The 7 crystals that contain fluorine below are listed with their mean nearest-neighbour distance, net spin moment per atom and band gap, computed by LDA in CP2K 2026.2. The mean atomic mass is fixed by the formula and does not depend on the calculations. With LDA, calculated band gaps usually fall below the measured values.

| crystal | mean nearest-neighbour distance (Å) | net moment per atom (μB) | band gap (eV) | mean atomic mass (u) |
|---|---|---|---|---|
| CrAlF5 (Immm) | 1.80 | 0.57 | 0.000 | 24.85 |
| AlNiF5 (Immm) | 1.78 | 0.29 | 0.288 | 25.81 |
| FeF3 (ReO3 type) | 1.89 | 1.16 | 0.000 | 28.21 |
| VF2 (rutile) | 2.02 | 1.00 | 0.445 | 29.65 |
| NaVAgF6 (F-43m) | 2.00 | 0.11 | 0.000 | 32.87 |
| NiSb2F12 (P-1) | 1.91 | 0.13 | 1.110 | 35.35 |
| RbNiF3 (cubic perovskite) | 2.14 | 0.00 | 1.063 | 40.23 |

- The net spin moment per atom ranges from 0.00 μB for RbNiF3 to 1.16 μB for FeF3.
- The table shows a broad inverse relation between mean atomic mass and net spin moment per atom: a higher mean atomic mass usually accompanies a smaller net spin moment per atom.
- The trend does not hold for FeF3 relative to CrAlF5: mean atomic mass 28.21 u against 24.85 u, net spin moment per atom 1.16 μB against 0.57 μB. The crystal with the higher mean atomic mass thus has the larger net spin moment per atom.